# Computed volume per atom and density across elemental crystals

We ran r2SCAN+D4 calculations in GPAW for 7 elemental crystals, and the table shows the resulting volume per atom and density.

```
crystal  structure  volume per atom (Å³)  density (g/cm³)
C         P6_3/mmc                  5.61              3.6
Sb            R-3m                 30.78              6.6
La             hcp                 37.55              6.1
W              fcc                 16.16             18.9
Ge        P4_32_12                 20.56              5.9
Ge        I4_1/amd                 18.37              6.6
Re             hcp                 14.58             21.2
```

For these crystals, volume per atom and density vary largely independently of each other. The density of a crystal equals its mean atomic mass divided by its volume per atom, where u/Å³ times 1.6605 yields g/cm³. The highest density in this set belongs to Re (21.2 g/cm³). The lowest belongs to C (3.6 g/cm³).